### Calculated band gaps of crystals of three elements

For 9 crystals of three elements, the band gaps have been calculated with PBE0, using VASP. The results are collected in the table below. Before the present calculations, r2SCAN had been used to relax the crystal structures. The mean atomic mass is included for reference. It is obtained from the formula and does not depend on the calculations.

```json
[
  {"crystal": "AlAgTe2", "structure": "I-42d", "band gap (eV)": 2.6, "mean atomic mass (u)": 97.5},
  {"crystal": "VTl3Se4", "structure": "I-43m", "band gap (eV)": 3.1, "mean atomic mass (u)": 122.5},
  {"crystal": "NaMgBi", "structure": "P4/nmm", "band gap (eV)": 1.4, "mean atomic mass (u)": 85.4},
  {"crystal": "Hf3TiO8", "structure": "P-4m2", "band gap (eV)": 4.6, "mean atomic mass (u)": 59.3},
  {"crystal": "SrBi2O6", "structure": "P-31m", "band gap (eV)": 3.5, "mean atomic mass (u)": 66.8},
  {"crystal": "HfTi3O8", "structure": "I-42m", "band gap (eV)": 4.7, "mean atomic mass (u)": 37.5},
  {"crystal": "ZnCO3", "structure": "R-3c", "band gap (eV)": 6.5, "mean atomic mass (u)": 25.1},
  {"crystal": "AgSbS2", "structure": "C2/c", "band gap (eV)": 2.8, "mean atomic mass (u)": 73.4},
  {"crystal": "Hf3SnO8", "structure": "P-43m", "band gap (eV)": 6.5, "mean atomic mass (u)": 65.2}
]
```

Crystals with a higher mean atomic mass tend to have a smaller band gap, although the relation is not strict. This does not hold for VTl3Se4 and NaMgBi. The mean atomic mass is 122.5 u for VTl3Se4 and 85.4 u for NaMgBi, while the band gap is 3.1 eV and 1.4 eV, so the band gap of VTl3Se4 is larger. Taking separately the 5 crystals that contain oxygen, one obtains a mean band gap of 5.2 eV. The other crystals give a mean of 2.5 eV.